Point defects in crystals that contain selenium: computed density of states near the Fermi level, change in volume per atom and distance to the site's neighbours

Listed are 12 point defects in crystals that contain selenium with their density of states near the Fermi level, change in volume per atom and distance to the site's neighbours, all calculated with PBE+D3(BJ) as implemented in VASP.

| crystal | crystal structure | defect | DOS within 0.4 eV of the Fermi level (states/eV per atom) | change in volume (%) | mean distance to neighbours (Å) |
|---|---|---|---|---|---|
| Pt2SnSe6 | P-3m1 | Br-doped, cell of 36 atoms | 0.25 | 1.6 | 2.90 |
| ZrSnSe2S2 | P2/m | 12.5% Cl, +3% biaxial strain in the (100) plane | 0.18 | 2.0 | 2.82 |
| HfTiSe3S | P3m1 | Sb-doped, cell of 24 atoms | 0.31 | 0.3 | 2.81 |
| Ta2Se | P4/nmm | Nb-doped, cell of 24 atoms | 0.53 | −0.2 | 2.78 |
| Pt3Se4S2 | P-3m1 | I-doped, cell of 36 atoms | 0.27 | 2.2 | 2.69 |
| TaSn2Se6 | P-3m1 | Sc-doped, cell of 36 atoms | 0.33 | −1.0 | 2.68 |
| ZrHfTi2Se8 | P2/m | As-doped, cell of 24 atoms | 0.32 | −1.4 | 2.67 |
| Pt2TeSeS2 | P3m1 | Br-doped, cell of 24 atoms | 0.34 | 2.2 | 2.65 |
| MoSnSe4 | P-6m2 | As-doped, cell of 24 atoms | 0.31 | −2.0 | 2.60 |
| NbWSe2S2 | P3m1 | 25% Cl | 0.20 | −1.4 | 2.52 |
| WSnSe4 | P-6m2 | V-doped, cell of 24 atoms | 0.32 | −2.3 | 2.48 |
| MgSe3N | R-3 | 25% O | 0.21 | 1.5 | 2.03 |

The densities of states near the Fermi level span 0.18 states/eV per atom (ZrSnSe2S2 with 12.5% Cl) to 0.53 states/eV per atom (Nb-doped Ta2Se). In this set, densities of states near the Fermi level and changes in volume per atom vary without any clear connection.